The table below lists the volume per atom and minimum direct gap of 13 crystals of three elements. All values were calculated with AM05 in SIESTA.

```
crystal                    volume per atom (Å³)  minimum direct gap (eV)
AlIn2Sb3 (Imm2)                            33.1                    0.251
CuAsSe2 (R3m)                              24.4                    0.726
CsK2Sb (Heusler)                           40.2                    0.963
GaAlAs2 (P-4m2)                            23.2                    1.131
MgHfO3 (cubic perovskite)                  13.3                    1.248
ZrSiO4 (Cmmm)                              10.3                    1.262
NbCuO3 (C2/m)                              15.2                    1.280
MgZnO2 (Pmn2_1)                            12.0                    1.967
Mg2ZnS3 (P-3m1)                            17.1                    2.178
ScGaN2 (P3m1)                              12.9                    2.304
PbZrO3 (cubic perovskite)                  14.3                    2.389
Ta2ZnO6 (P4_2/mnm)                         11.5                    2.749
Y2Si2O7 (C2/m)                             13.0                    4.965
```

The largest minimum direct gap in the table belongs to Y2Si2O7 (4.965 eV), and the smallest belongs to AlIn2Sb3 (0.251 eV). In most cases, a larger minimum direct gap goes together with a smaller volume per atom. One exception: PbZrO3 has a larger minimum direct gap than ZrSiO4 (2.389 eV against 1.262 eV), while the volume per atom of PbZrO3 is larger (14.3 Å³ against 10.3 Å³).